Calculations with PBEsol, performed in VASP, provide the formation energy and lattice parameter a of the 6 crystals of space group P6/mmm that contain bismuth tabulated below.

| crystal | formation energy (eV/atom) | a (Å) |
|---|---|---|
| ZnBi2 | 0.2530 | 5.43 |
| Al2InBi3 | 0.1740 | 5.54 |
| Ga2AuBi3 | 0.0713 | 5.44 |
| InBi2 | 0.0249 | 5.61 |
| TlBi2 | -0.0198 | 5.59 |
| KBi4IO6 | -1.1648 | 6.03 |

- Among the entries, KBi4IO6 has the largest lattice parameter a, at 6.03 Å, and ZnBi2 has the smallest lattice parameter a, at 5.43 Å.
- The formation energy and the lattice parameter a show a broad tendency to run in opposite directions. Crystals with a higher formation energy mostly have a smaller lattice parameter a.
- Against this tendency, Al2InBi3 has a higher formation energy than Ga2AuBi3 (0.1740 eV/atom and 0.0713 eV/atom) but a larger lattice parameter a (5.54 Å and 5.44 Å).